### Minimum direct gap, minimum optical phonon frequency, maximum zone-centre phonon frequency without LO shift and volume per atom of crystals of two elements

The table below has 12 crystals of two elements in it. The columns are minimum direct gap, minimum optical phonon frequency, maximum zone-centre phonon frequency without LO shift and volume per atom. None of it is measured. It all comes from rVV10 runs in the unnamed code.

\begin{tabular}{lrrrrr}
\hline
crystal & structure & minimum direct gap (eV) & min. optical phonon at Γ (cm⁻¹) & max. phonon at Γ, no LO shift (cm⁻¹) & volume per atom (Å³) \\
\hline
SnS2 & CdI2 type & 1.155 & 183.0 & 313 & 23.59 \\
ZrS2 & CdI2 type & 1.421 & 142.2 & 311 & 23.07 \\
HfS2 & CdI2 type & 1.829 & 136.4 & 321 & 22.72 \\
HfSe2 & CdI2 type & 1.355 & 83.2 & 206 & 25.78 \\
H4C5 & P2\_1/c & 3.023 & 59.4 & 3109 & 9.22 \\
BN & P-6m2 & 4.428 & 47.0 & 1329 & 9.09 \\
MoS2 & P6\_3/mmc & 1.553 & 29.4 & 446 & 18.54 \\
SnS2 & P6\_3mc & 1.196 & 28.6 & 330 & 23.66 \\
PtS2 & P6\_3mc & 0.916 & 27.4 & 322 & 19.83 \\
WS2 & P6\_3/mmc & 1.698 & 24.0 & 418 & 18.61 \\
GeSe & Pnma & 0.900 & 23.2 & 209 & 25.04 \\
ZrS2 & P6\_3mc & 1.442 & 22.9 & 332 & 23.35 \\
\hline
\end{tabular}

The volume per atom runs from 9.09 Å³ for BN up to 25.78 Å³ for HfSe2. Put the maximum zone-centre phonon frequency without LO shift next to the volume per atom. Mostly, when one goes up, the other goes down. Here's an exception. The maximum zone-centre phonon frequency without LO shift of SnS2 (P6_3mc), 330 cm⁻¹, is higher than the 311 cm⁻¹ of ZrS2 (CdI2 type). Even so, the volume per atom of SnS2 (P6_3mc) is larger: 23.66 Å³, where ZrS2 (CdI2 type) has 23.07 Å³.